**Crystals of three elements and their formation energy and volume per atom**

This table covers 9 crystals of three elements. Their formation energy and volume per atom were calculated with PBEsol using SIESTA.

```
crystal,formation energy (eV/atom),volume per atom (Å³)
Ag3AuSn4 (C2/m),-0.009,22.84
In4Sb3As (Cm),-0.108,33.46
Mg4InSb (R-3m),-0.145,26.22
Ga3In5Te8 (C2),-0.261,30.29
BaAl2In2 (Imm2),-0.330,26.08
Ta5AlC6 (P-3m1),-0.556,10.77
Ni7RuSi8 (Cm),-0.584,12.12
MgPdO2 (R-3m),-1.388,10.46
TaWO4 (P-42_1m),-2.468,11.36
```

A higher formation energy goes, on the whole, with a larger volume per atom. Against the trend, Ag3AuSn4 combines a higher formation energy than Ga3In5Te8 (-0.009 eV/atom versus -0.261 eV/atom) with a smaller volume per atom (22.84 Å³ versus 30.29 Å³).